The table below lists the band gaps of 11 crystals of space group P3m1, calculated with PBE0@PBE in GPAW 26.7.0. Prior to these calculations, all structures were relaxed with PBEsol. The mean atomic mass is obtained from the composition and does not depend on the calculations.

| crystal | mean atomic mass (u) | band gap (eV) |
|---|---|---|
| ZrSi4C5 | 26 | 2.2 |
| MgZn3O4 | 36 | 3.7 |
| SrGaSiH | 47 | 1.4 |
| Mg2TeS | 52 | 3.0 |
| MgZn6HgS8 | 55 | 2.9 |
| Al3SbAs2 | 59 | 1.7 |
| BaAlGeH | 59 | 1.7 |
| MgCdSeS | 62 | 3.4 |
| MgCdHgS3 | 72 | 2.4 |
| Al2GaSb3 | 81 | 1.7 |
| MgZn2Cd3Te6 | 105 | 2.4 |

No clear relation between the mean atomic mass and the band gap can be seen in this table. The 6 crystals that contain magnesium have a mean band gap of 3.0 eV, compared with 1.7 eV for the remaining ones. The band gap ranges from 1.4 eV for SrGaSiH to 3.7 eV for MgZn3O4.

It should be borne in mind that these calculations do not show whether every crystal listed can be made. Some are known only as hypothetical structures.